### Results for crystals of two elements: minimum direct gaps

The table lists minimum direct gaps for 16 crystals of two elements, calculated with BLYP in Quantum ESPRESSO 7.5. These calculations use structures relaxed with r2SCAN. The mean atomic mass is not a calculated result but follows from the formula.

```
crystal     structure  mean atomic mass (u)  minimum direct gap (eV)
MgTe        NiAs type                  76.0                     2.03
Mg2Si    antifluorite                  25.6                     1.99
HfO2           P2_1/c                  70.2                     4.24
SiGe       I2_12_12_1                  50.4                     0.90
TlS            I4/mcm                 118.2                     1.07
B2O3           Cmc2_1                  13.9                     9.06
MgTe      zinc blende                  76.0                     2.54
KCl         rock salt                  37.3                     5.18
MgTe              R3m                  76.0                     2.56
SiO2           C222_1                  20.0                     5.76
AlN         rock salt                  20.5                     6.00
Li2S     antifluorite                  15.3                     4.55
MgTe         wurtzite                  76.0                     2.58
B2O3           P3_121                  13.9                     6.80
MgTe        rock salt                  76.0                     2.17
SiSn       I2_12_12_1                  73.4                     0.28
```

A larger minimum direct gap mostly goes with a lower mean atomic mass. Compared with SiGe, MgTe (zinc blende) has a larger minimum direct gap (2.54 eV, 0.90 eV) and still a higher mean atomic mass (76.0 u, 50.4 u). Compared with Mg2Si, MgTe (wurtzite) too has a larger minimum direct gap (2.58 eV to 1.99 eV) and yet a higher mean atomic mass (76.0 u to 25.6 u). Crystals that contain oxygen (4 in all) average 6.46 eV in minimum direct gap, against 2.65 eV for the remaining ones. B2O3 (Cmc2_1) shows the largest minimum direct gap here (9.06 eV), while SiSn shows the smallest (0.28 eV).